## Crystals that contain nitrogen: bulk modulus, formation energy and Young's modulus

Below are calculated values of the bulk modulus, formation energy and Young's modulus for 8 crystals that contain nitrogen. The method throughout was PET-MAD-S 1.6, run in UPET 0.3.1. It should be kept in mind that calculations of this sort leave open whether all these crystals can be made, and that some are only hypothetical.

<table>
<tr><th>crystal</th><th>structure</th><th>bulk modulus (GPa)</th><th>formation energy (eV/atom)</th><th>Young's modulus (GPa)</th></tr>
<tr><td>Y2ScInN4</td><td>R-3m</td><td>168.68</td><td>−1.530</td><td>260.7</td></tr>
<tr><td>LiScN2Cl2</td><td>P2_1/c</td><td>42.03</td><td>−1.293</td><td>37.5</td></tr>
<tr><td>ScAlGaN3</td><td>C2/c</td><td>229.42</td><td>−1.245</td><td>383.5</td></tr>
<tr><td>Sn2INF4</td><td>Pmmm</td><td>62.75</td><td>−1.079</td><td>66.1</td></tr>
<tr><td>Ta5NbN3</td><td>Cm</td><td>239.42</td><td>−1.055</td><td>286.9</td></tr>
<tr><td>YGa2N3</td><td>Cm</td><td>141.77</td><td>−0.879</td><td>142.0</td></tr>
<tr><td>Ta2W3CN4</td><td>Cm</td><td>296.20</td><td>−0.656</td><td>421.9</td></tr>
<tr><td>B3AsPN</td><td>P3m1</td><td>188.31</td><td>−0.097</td><td>255.7</td></tr>
</table>

Bulk modulus runs from 42.03 GPa for LiScN2Cl2 up to 296.20 GPa for Ta2W3CN4. By and large, the Young's modulus rises with the bulk modulus. Crystals whose bulk modulus is higher tend to have a Young's modulus that is higher. It does not hold for Ta5NbN3 against ScAlGaN3: bulk modulus 239.42 GPa against 229.42 GPa, but Young's modulus 286.9 GPa against 383.5 GPa, so the Young's modulus of Ta5NbN3 is lower.